# Crystals that contain platinum: Fermi velocity and density of states near the Fermi level

The Fermi velocity and density of states near the Fermi level shown here for 16 crystals that contain platinum come from LDA calculations run in SIESTA. Relaxation of the structures had been done with PBEsol in advance. Mean atomic masses in the table follow from the formulas and are not results of the calculations.

```
crystal      structure  mean Fermi velocity (×10⁵ m/s)  mean atomic mass (u)  DOS within 0.2 eV of the Fermi level (states/eV per atom)
NiPtSiGe          P4mm                             6.1                 88.62                                                       0.27
PtTeS             P3m1                             5.0                118.25                                                       0.28
PtIrSi    half-Heusler                            10.5                138.46                                                       0.30
Ga2NiPt         P4/mmm                             6.3                 98.30                                                       0.44
BaZnGaPt           R3m                             5.5                116.88                                                       0.49
NiPtSi    half-Heusler                             5.7                 93.95                                                       0.51
ScPt3       Cu3Au type                             4.0                157.55                                                       0.67
FeCoPt2         P4/mmm                             3.7                126.23                                                       0.83
VPtSi     half-Heusler                             1.7                 91.37                                                       0.84
PtMoSi            I4mm                             3.9                106.37                                                       0.88
TiPt            P2_1/m                             3.5                121.47                                                       0.89
VPt3        Cu3Au type                             2.7                159.05                                                       1.08
Ti2AlPt         I4/mmm                             3.4                 79.45                                                       1.18
MnNi2Pt           Pmm2                             2.2                 91.85                                                       1.26
Pt2RhIr           P3m1                             3.5                171.32                                                       1.43
NiPt              R-3m                             3.2                126.89                                                       1.59
```

With 10.5 ×10⁵ m/s, PtIrSi has the highest Fermi velocity listed, while VPtSi has the lowest at 1.7 ×10⁵ m/s. As a rule, a higher density of states near the Fermi level goes with a lower Fermi velocity in this table, though not in every case. Pt2RhIr and VPtSi go against this tendency. The density of states near the Fermi level of Pt2RhIr is higher (1.43 states/eV per atom against 0.84 states/eV per atom), but its Fermi velocity is higher (3.5 ×10⁵ m/s against 1.7 ×10⁵ m/s).